### Computed work function, surface energy, band gap and mean nearest-neighbour distance for films that contain mercury

The following table gives the work function, surface energy, band gap and mean nearest-neighbour distance for 12 films that contain mercury. Every entry is the result of a PBE calculation performed with VASP 6.6.1.

```json
[
  {"crystal": "LaMgHg2(110)", "crystal structure": "Heusler", "film": "7.9 Å", "work function (eV)": 3.466, "surface energy (J/m²)": 0.734, "band gap (eV)": 0.000, "mean nearest-neighbour distance (Å)": 3.15},
  {"crystal": "PrHg2(11-20)", "crystal structure": "P6/mmm", "film": "5.1 Å", "work function (eV)": 3.643, "surface energy (J/m²)": 0.718, "band gap (eV)": 0.000, "mean nearest-neighbour distance (Å)": 3.27},
  {"crystal": "LaHg(110)", "crystal structure": "CsCl type", "film": "16.6 Å", "work function (eV)": 3.022, "surface energy (J/m²)": 0.663, "band gap (eV)": 0.000, "mean nearest-neighbour distance (Å)": 3.33},
  {"crystal": "HgPtPb4(100)", "crystal structure": "I422", "film": "11.3 Å", "work function (eV)": 3.834, "surface energy (J/m²)": 0.312, "band gap (eV)": 0.000, "mean nearest-neighbour distance (Å)": 2.95},
  {"crystal": "HgSb4(001)", "crystal structure": "P2_1/c", "film": "9.5 Å", "work function (eV)": 4.460, "surface energy (J/m²)": 0.311, "band gap (eV)": 0.000, "mean nearest-neighbour distance (Å)": 2.89},
  {"crystal": "CdHg(11-20)", "crystal structure": "R-3m", "film": "10.6 Å", "work function (eV)": 4.043, "surface energy (J/m²)": 0.279, "band gap (eV)": 0.000, "mean nearest-neighbour distance (Å)": 3.04},
  {"crystal": "MgHg2(110)", "crystal structure": "I4/mmm", "film": "13.8 Å", "work function (eV)": 3.957, "surface energy (J/m²)": 0.268, "band gap (eV)": 0.000, "mean nearest-neighbour distance (Å)": 2.98},
  {"crystal": "NaHg(001)", "crystal structure": "Cmcm", "film": "5.3 Å", "work function (eV)": 2.751, "surface energy (J/m²)": 0.230, "band gap (eV)": 0.000, "mean nearest-neighbour distance (Å)": 3.16},
  {"crystal": "KHg2(110)", "crystal structure": "Imma", "film": "4.5 Å", "work function (eV)": 2.781, "surface energy (J/m²)": 0.218, "band gap (eV)": 0.000, "mean nearest-neighbour distance (Å)": 3.33},
  {"crystal": "InHg3(100)", "crystal structure": "Pmmn", "film": "11.4 Å", "work function (eV)": 4.071, "surface energy (J/m²)": 0.154, "band gap (eV)": 0.000, "mean nearest-neighbour distance (Å)": 3.27},
  {"crystal": "Hg3TeSe2(010)", "crystal structure": "Imm2", "film": "20.4 Å", "work function (eV)": 5.156, "surface energy (J/m²)": 0.147, "band gap (eV)": 0.000, "mean nearest-neighbour distance (Å)": 2.71},
  {"crystal": "GaHg(001)", "crystal structure": "P2_13", "film": "8.6 Å", "work function (eV)": 4.208, "surface energy (J/m²)": 0.095, "band gap (eV)": 0.000, "mean nearest-neighbour distance (Å)": 2.76}
]
```

Looking down the table, I see that the crystals with a larger work function mostly show a smaller mean nearest-neighbour distance. Consider InHg3(100) and HgPtPb4(100). The work function is 4.071 eV for InHg3(100) and 3.834 eV for HgPtPb4(100), so InHg3(100) has the larger work function. Its mean nearest-neighbour distance, however, is larger: 3.27 Å, as against 2.95 Å.